Below are 7 crystals that contain carbon with their heat capacity at 300 K, lattice thermal conductivity at 300 K, effective hole mass and entropy at 298 K, all computed with PBEsol using Quantum ESPRESSO.

| crystal | structure | isobaric heat capacity at 300 K (J/(K·mol of atoms)) | lattice thermal conductivity at 300 K (W/(m K)) | hole mass (mₑ) | entropy at 298 K (J/(K·mol of atoms)) |
|---|---|---|---|---|---|
| Be2C | antifluorite | 12.65 | 112 | 0.296 | 6 |
| SiC | zinc blende | 13.61 | 462 | 0.492 | 9 |
| SiC | P6_3mc | 13.62 | 364 | 0.626 | 9 |
| TiSi2C3 | I-4m2 | 15.45 | 102 | 0.713 | 12 |
| SiC | wurtzite | 13.63 | 489 | 0.732 | 9 |
| ZnCO3 | R-3c | 15.99 | 5 | 1.653 | 16 |
| CaZnC2O6 | R-3 | 16.08 | 4 | 2.160 | 17 |

The lattice thermal conductivity at 300 K ranges from 4 W/(m K) for CaZnC2O6 to 489 W/(m K) for SiC (wurtzite). Sorting by entropy at 298 K roughly reverses the order by lattice thermal conductivity at 300 K, with lower lattice thermal conductivities at 300 K mostly among crystals of higher entropy at 298 K. The tendency fails for SiC (zinc blende) compared with Be2C. Its entropy at 298 K is higher (9 J/(K·mol of atoms) against 6 J/(K·mol of atoms)), but its lattice thermal conductivity at 300 K is higher (462 W/(m K) against 112 W/(m K)). Mean lattice thermal conductivity at 300 K: 354 W/(m K) for the 4 crystals that contain silicon, 40 W/(m K) for the remaining ones.